**On the distance to the site's neighbours and maximum gap near the Fermi level of point defects in crystals that contain tungsten**

Calculations with PBEsol in GPAW 26.7.0 gave the distance to the site's neighbours and maximum gap near the Fermi level of 8 point defects in crystals that contain tungsten, which are collected in the table below.

\begin{tabular}{lrrrr}
\hline
crystal & crystal structure & defect & mean distance to neighbours (Å) & max. gap near the Fermi level (eV) \\
\hline
WS2 & – & Br-doped, sheet, cell of 36 atoms & 2.64 & 1.7 \\
W2Se3S & – & 16.7\% As, sheet & 2.56 & 1.6 \\
WSeS & – & 14.3\% Bi, sheet & 2.88 & 1.4 \\
W2MoSe3S3 & – & Br-doped, sheet, cell of 27 atoms & 2.66 & 1.3 \\
WTe2 & – & As-doped, sheet, cell of 36 atoms & 2.56 & 1.2 \\
WMoS4 & – & 16.7\% Ga, sheet & 2.47 & 1.0 \\
W3MoO12 & Pmm2 & Ta-doped, cell of 32 atoms & 1.93 & 0.6 \\
WO3 & P2\_1/c & 8.33\% N & 1.93 & 0.4 \\
\hline
\end{tabular}

The maximum gap near the Fermi level ranged from 0.4 eV for WO3 with 8.33% N to 1.7 eV for Br-doped WS2. A larger maximum gap near the Fermi level was usually found in the crystals whose distance to the site's neighbours was larger.

This tendency did not hold for WSeS with 14.3% Bi and Br-doped WS2. Although WSeS with 14.3% Bi had the larger distance to the site's neighbours (2.88 Å against 2.64 Å), its maximum gap near the Fermi level of 1.4 eV was smaller than the 1.7 eV of Br-doped WS2. For the 5 crystals in the table that contain sulfur, the maximum gap near the Fermi level averaged 1.4 eV. The remaining crystals averaged 0.7 eV.